Poisson's ratio, bulk modulus and transverse speed of sound of crystals that contain platinum

For 15 crystals that contain platinum, we calculated the Poisson's ratio, bulk modulus and transverse speed of sound with PET-OMat-S, using UPET 0.3.1. The results are collected in the following table.

```json
[
  {"crystal": "Pt2Bi3P (P2_1)", "Poisson's ratio": 0.37, "bulk modulus (GPa)": 89.0, "transverse speed of sound (km/s)": 1.44},
  {"crystal": "TiPdPt2Si4 (Pm)", "Poisson's ratio": 0.35, "bulk modulus (GPa)": 146.9, "transverse speed of sound (km/s)": 2.36},
  {"crystal": "Ti2Al6CuPt3 (Cmmm)", "Poisson's ratio": 0.34, "bulk modulus (GPa)": 143.8, "transverse speed of sound (km/s)": 2.48},
  {"crystal": "Fe4Co3Pt (Cmmm)", "Poisson's ratio": 0.35, "bulk modulus (GPa)": 171.5, "transverse speed of sound (km/s)": 2.35},
  {"crystal": "Ni2Pt4SiGe2 (Amm2)", "Poisson's ratio": 0.38, "bulk modulus (GPa)": 172.2, "transverse speed of sound (km/s)": 1.85},
  {"crystal": "Pt3Sn (Cu3Au type)", "Poisson's ratio": 0.37, "bulk modulus (GPa)": 194.6, "transverse speed of sound (km/s)": 1.77},
  {"crystal": "PtIrSi2 (Pmn2_1)", "Poisson's ratio": 0.30, "bulk modulus (GPa)": 202.3, "transverse speed of sound (km/s)": 2.79},
  {"crystal": "Pt2Os (Immm)", "Poisson's ratio": 0.31, "bulk modulus (GPa)": 283.2, "transverse speed of sound (km/s)": 2.38},
  {"crystal": "HfNiPt2Si4 (Pm)", "Poisson's ratio": 0.39, "bulk modulus (GPa)": 141.6, "transverse speed of sound (km/s)": 1.87},
  {"crystal": "CoNiPt2 (Pmmm)", "Poisson's ratio": 0.29, "bulk modulus (GPa)": 189.5, "transverse speed of sound (km/s)": 2.44},
  {"crystal": "MnFeNiPt (P4mm)", "Poisson's ratio": 0.32, "bulk modulus (GPa)": 178.5, "transverse speed of sound (km/s)": 2.55},
  {"crystal": "Ni3Pt2Si3Ge2 (P3m1)", "Poisson's ratio": 0.44, "bulk modulus (GPa)": 112.8, "transverse speed of sound (km/s)": 1.24},
  {"crystal": "Sc4GaPt3 (R-3m)", "Poisson's ratio": 0.38, "bulk modulus (GPa)": 119.7, "transverse speed of sound (km/s)": 1.78},
  {"crystal": "Ti4Pd3PtGe4 (P-43m)", "Poisson's ratio": 0.32, "bulk modulus (GPa)": 137.0, "transverse speed of sound (km/s)": 2.67},
  {"crystal": "AlCo2Pt (Pmmm)", "Poisson's ratio": 0.31, "bulk modulus (GPa)": 173.1, "transverse speed of sound (km/s)": 2.57}
]
```

In most cases, the crystal with the higher transverse speed of sound has the lower Poisson's ratio. This does not hold for Ti4Pd3PtGe4 and CoNiPt2. The transverse speed of sound of Ti4Pd3PtGe4 is higher (2.67 km/s against 2.44 km/s), but its Poisson's ratio of 0.32 is higher than the 0.29 of CoNiPt2. A further case that runs against the tendency: HfNiPt2Si4 has a higher transverse speed of sound than Pt2Bi3P (1.87 km/s and 1.44 km/s), and still its Poisson's ratio is higher, at 0.39 compared with 0.37 for Pt2Bi3P. The highest Poisson's ratio in the table belongs to Ni3Pt2Si3Ge2, with 0.44, and the lowest to CoNiPt2, with 0.29.